**Computed volume per atom and density of states near the Fermi level across crystals that contain indium**

This table covers 7 crystals that contain indium. Their volume per atom and density of states near the Fermi level come from AM05 calculations run in SIESTA.

```
crystal               volume per atom (Å³)  DOS within 0.2 eV of the Fermi level (states/eV per atom)
InSn3 (I-42d)                       27.081                                                      0.423
In2Cu (antifluorite)                20.638                                                      0.335
InSn (C222)                         27.029                                                      0.500
InCu2Sb (P-6m2)                     18.622                                                      0.292
In3Ag (P-3m1)                       23.235                                                      0.440
InCu2 (I4/mmm)                      14.425                                                      0.221
YIn4N5 (I4/mmm)                     13.186                                                      0.132
```

Of all entries, InSn reaches the highest density of states near the Fermi level (0.500 states/eV per atom) and YIn4N5 the lowest (0.132 states/eV per atom). Crystals with a larger volume per atom mostly have a higher density of states near the Fermi level as well. Compare InSn3 with InSn: the volume per atom is 27.081 Å³ against 27.029 Å³, while the density of states near the Fermi level is 0.423 states/eV per atom against 0.500 states/eV per atom, so InSn3 has the lower density of states near the Fermi level despite the larger volume per atom.